The values in the following table, the surface energy and mean nearest-neighbour distance of 7 films that contain zinc, were obtained from PET-MAD-S 1.6 calculations in UPET 0.3.1.

```
crystal          crystal structure    film  surface energy (J/m²)  mean nearest-neighbour distance (Å)
Zn2HgTe2Se(100)               Imm2   4.3 Å                    0.2                               2.5211
CaZn2Sb2(10-11)              P-3m1   6.8 Å                    0.4                               2.7261
ZnAlInS4(11-20)                R3m   5.9 Å                    0.5                               2.3151
BaZn2As2(101)               I4/mmm   7.8 Å                    0.6                               2.6338
ZnP2(001)                 P4_32_12  18.4 Å                    0.6                               2.2301
BaZnAsF(100)                P4/nmm   4.2 Å                    0.7                               2.4899
ZnCuAgPt(110)                 Pmm2   8.9 Å                    1.1                               2.5914
```

Knowing the surface energy of one of these crystals tells us little about its mean nearest-neighbour distance.